### Point defects in crystals that contain selenium: maximum shift of a host atom and maximum gap near the Fermi level

I calculated the maximum shift of a host atom and maximum gap near the Fermi level of 12 point defects in crystals that contain selenium with PBEsol in Quantum ESPRESSO, and the table below lists the results.

| crystal | crystal structure | defect | max. shift of a host atom (Å) | max. gap near the Fermi level (eV) |
|---|---|---|---|---|
| Pb4Te2SeS | Pmm2 | Pb vacancy (site 3 of 4), cell of 31 atoms | 0.2 | 0.235 |
| Pb2TeSe | R-3m | Te interstitial, cell of 29 atoms | 1.5 | 0.253 |
| Se | P3_221 | O interstitial, cell of 28 atoms | 0.4 | 0.371 |
| Pb2SeS | R-3m | Pb vacancy, cell of 27 atoms | 0.2 | 0.512 |
| CdSbSe3 | – | Sb vacancy, sheet, cell of 29 atoms | 1.3 | 0.547 |
| ScCu3Se3 | R-3 | Sc vacancy, cell of 27 atoms | 0.2 | 0.553 |
| Cd2SeS | P-4m2 | S-on-Se antisite, cell of 32 atoms | 0.1 | 0.674 |
| Li2Cu2TeSe | P4mm | Te vacancy, cell of 23 atoms | 0.3 | 0.736 |
| SiPb2Se4 | P2_1/c | Si vacancy, cell of 27 atoms | 2.9 | 0.859 |
| LiSbSe2 | R-3m | Sb vacancy, cell of 27 atoms | 0.1 | 1.030 |
| Zn4Te2SeS | P-42m | S interstitial, cell of 33 atoms | 1.1 | 1.222 |
| Zn2SeS | P3m1 | S vacancy (site 2 of 3), cell of 35 atoms | 0.7 | 1.333 |

Of all entries, the S vacancy in Zn2SeS comes out with the largest maximum gap near the Fermi level (1.333 eV), while the Pb vacancy in Pb4Te2SeS has the smallest (0.235 eV). In this set the maximum shift of a host atom does not follow the maximum gap near the Fermi level in any clear way. The 4 crystals that contain lead have a mean maximum gap near the Fermi level of 0.465 eV, the others one of 0.808 eV.